# Calculated bulk modulus, elastic constant C13 and volume per atom for crystals of space group I-42m

Here we look at 12 crystals of space group I-42m. For each one, the table gives the bulk modulus, elastic constant C13 and volume per atom as calculated with PBEsol using the unnamed code.

```
crystal,bulk modulus (GPa),C13 (GPa),volume per atom (Å³)
Cu3PS4,94.72,80.1,16.77
TiCdCu2S4,82.94,73.0,19.50
ZnGa2SiAs4,72.10,52.5,21.97
Al4SbAsP2,73.04,55.2,22.99
LiAlCd2Se4,44.12,38.6,25.42
Li2HgSiTe4,29.52,22.6,29.64
CdAg2SiTe4,48.34,42.3,30.52
CdAu2GeTe4,52.39,46.7,30.93
Ga2HgTe4,33.15,21.9,31.01
CdAg2GeTe4,46.82,41.2,31.22
AlAgHg2Te4,45.68,39.5,32.10
In2HgTe4,28.03,20.2,34.23
```

One trend stands out: when the bulk modulus is higher, the elastic constant C13 is in most cases higher too. Not every pair follows it. Compare Ga2HgTe4 and Li2HgSiTe4: the bulk modulus of Ga2HgTe4 is 33.15 GPa, that of Li2HgSiTe4 is 29.52 GPa, but for the elastic constant C13 we find 21.9 GPa for Ga2HgTe4 and 22.6 GPa for Li2HgSiTe4, so the elastic constant C13 of Ga2HgTe4 is lower. Of the crystals listed, 4 contain mercury. Their mean elastic constant C13 is 26.1 GPa, while the others have a mean of 53.7 GPa. Looking down the column, Cu3PS4 has the highest elastic constant C13 in the table (80.1 GPa), while In2HgTe4 has the lowest (20.2 GPa).